# Minimum direct gaps across a set of crystals of space group Cmmm

For this report, 8 crystals of space group Cmmm were studied. Their minimum direct gaps, as calculated with WC in SIESTA, are shown in the table. For the relaxation of the crystal structures, r2SCAN was used, a different method from the one behind these values. The mean atomic mass is included for comparison. It is found from the formula rather than from the calculations.

```
crystal,minimum direct gap (eV),mean atomic mass (u)
Mg3ZnTe4,0.47,81
Sc2AlInN4,0.83,36
ZrHf2TiO8,2.54,52
ZrHf2SiO8,2.49,50
ZrHf2GeO8,2.30,54
La4NiO8,0.64,57
SiGeSn2O8,1.31,39
HfSiSn2O8,2.03,48
```

No clear tendency links the minimum direct gap to the mean atomic mass in these results. Of the crystals in the table, ZrHf2TiO8 has the largest minimum direct gap, at 2.54 eV, and Mg3ZnTe4 has the smallest minimum direct gap, at 0.47 eV. The 4 crystals that contain hafnium have a mean minimum direct gap of 2.34 eV, while the others have a mean minimum direct gap of 0.81 eV.